# Results for crystals of space group C2/m: band gap and maximum atomic spin moment

Calculations with r2SCAN+rVV10 in VASP gave the band gap and maximum atomic spin moment of 11 crystals of space group C2/m, which are listed in the table. Before these calculations, the structures were relaxed with rev-vdW-DF2. The mean atomic mass in the table was not a calculated result but followed from the formula.

```
crystal    band gap (eV)  max. spin moment of an atom (μB)  mean atomic mass (u)
MnSbTe3              0.0                             3.460                 111.9
Mn2CN2O2             0.0                             3.547                  26.0
MnBiO3               0.0                             2.906                  62.4
MoSn2Se6             0.0                             1.384                  89.7
Mn2As2CO2            0.0                             4.287                  43.4
FeCl2                0.0                             3.591                  42.2
FePS3                0.8                             3.386                  36.6
CrPS4                1.1                             2.969                  35.2
NiPS3                1.3                             1.329                  37.2
Ni2BrCl3             1.7                             1.568                  50.6
MnBr2                2.8                             4.495                  71.6
```

The largest maximum atomic spin moment in the table belonged to MnBr2 (4.495 μB), the smallest to NiPS3 (1.329 μB). No clear relation between the maximum atomic spin moment and the band gap appeared in this table. The 5 crystals that contain manganese had a mean maximum atomic spin moment of 3.739 μB. The others had a mean of 2.371 μB.